**Mean nearest-neighbour distance, longitudinal speed of sound, Debye temperature and Grüneisen parameter of crystals that contain cadmium**

For 7 crystals that contain cadmium, the mean nearest-neighbour distance, longitudinal speed of sound, Debye temperature and Grüneisen parameter shown below come from calculations with PET-OMAD-S, run in UPET.

```json
[
  {"crystal": "In2CdSe4", "structure": "I-4", "mean nearest-neighbour distance (Å)": 2.61, "longitudinal speed of sound (km/s)": 3.00, "elastic Debye temperature (K)": 185.3, "Grüneisen parameter at 300 K": 0.6},
  {"crystal": "ZnCd3Te4", "structure": "P-43m", "mean nearest-neighbour distance (Å)": 2.71, "longitudinal speed of sound (km/s)": 3.31, "elastic Debye temperature (K)": 173.8, "Grüneisen parameter at 300 K": 0.9},
  {"crystal": "Mg3CdTe4", "structure": "Cm", "mean nearest-neighbour distance (Å)": 2.79, "longitudinal speed of sound (km/s)": 3.48, "elastic Debye temperature (K)": 171.0, "Grüneisen parameter at 300 K": 0.3},
  {"crystal": "Cd2SeS", "structure": "Cm", "mean nearest-neighbour distance (Å)": 2.55, "longitudinal speed of sound (km/s)": 3.79, "elastic Debye temperature (K)": 193.1, "Grüneisen parameter at 300 K": 0.4},
  {"crystal": "Cd3HgS4", "structure": "Cm", "mean nearest-neighbour distance (Å)": 2.52, "longitudinal speed of sound (km/s)": 3.81, "elastic Debye temperature (K)": 193.6, "Grüneisen parameter at 300 K": 0.2},
  {"crystal": "Al2CdS4", "structure": "I-4", "mean nearest-neighbour distance (Å)": 2.30, "longitudinal speed of sound (km/s)": 4.74, "elastic Debye temperature (K)": 316.4, "Grüneisen parameter at 300 K": 0.6},
  {"crystal": "CaCd3O4", "structure": "Pm-3m", "mean nearest-neighbour distance (Å)": 2.36, "longitudinal speed of sound (km/s)": 5.43, "elastic Debye temperature (K)": 404.2, "Grüneisen parameter at 300 K": 1.7}
]
```

Mg3CdTe4 tops the list for mean nearest-neighbour distance with 2.79 Å, while Al2CdS4 comes last with 2.30 Å. By and large, the higher the Debye temperature, the smaller the mean nearest-neighbour distance. Not every pair fits. With a Debye temperature of 404.2 K, CaCd3O4 is ahead of Al2CdS4 at 316.4 K, but its mean nearest-neighbour distance of 2.36 Å is larger than the 2.30 Å of Al2CdS4.